**Calculated maximum gap near the Fermi level and maximum shift of a host atom of magnesium vacancies in crystals that contain oxygen**

Set: 12 magnesium vacancies in crystals that contain oxygen. Quantities: maximum gap near the Fermi level and maximum shift of a host atom. Source: PBEsol calculations in VASP.

| crystal | crystal structure | defect | max. gap near the Fermi level (eV) | max. shift of a host atom (Å) |
|---|---|---|---|---|
| MgMoH2O5 | P-1 | Mg vacancy, cell of 35 atoms | 3.1 | 1.98 |
| MgCr2O4 | spinel | Mg vacancy, cell of 27 atoms | 0.4 | 0.13 |
| Mg4ZnCdO6 | Cm | Mg vacancy (site 1 of 4), cell of 35 atoms | 1.8 | 0.61 |
| MgAlInO4 | R3m | Mg vacancy, cell of 27 atoms | 2.3 | 0.13 |
| Mg4ZnO5 | R-3m | Mg vacancy (site 1 of 2), cell of 39 atoms | 3.3 | 0.16 |
| MgZnSi2O6 | R3 | Mg vacancy, cell of 39 atoms | 4.6 | 0.24 |
| MgZnCd2O4 | Pm | Mg vacancy, cell of 31 atoms | 0.7 | 0.30 |
| Mg2ZnO3 | Pmmm | Mg vacancy (site 1 of 3), cell of 47 atoms | 2.6 | 0.14 |
| MgZnO2 | C2 | Mg vacancy (site 2 of 3), cell of 35 atoms | 1.6 | 0.31 |
| MgGaInO4 | R3m | Mg vacancy, cell of 27 atoms | 1.7 | 0.16 |
| Mg3Zn2O5 | R-3m | Mg vacancy (site 2 of 2), cell of 39 atoms | 2.7 | 0.16 |
| MgO | rock salt | Mg vacancy, cell of 53 atoms | 4.7 | 0.11 |

The maximum gap near the Fermi level is largest for the Mg vacancy in MgO and smallest for the Mg vacancy in MgCr2O4. The two values are 4.7 eV and 0.4 eV. The maximum shift of a host atom and the maximum gap near the Fermi level show no clear relation in this table.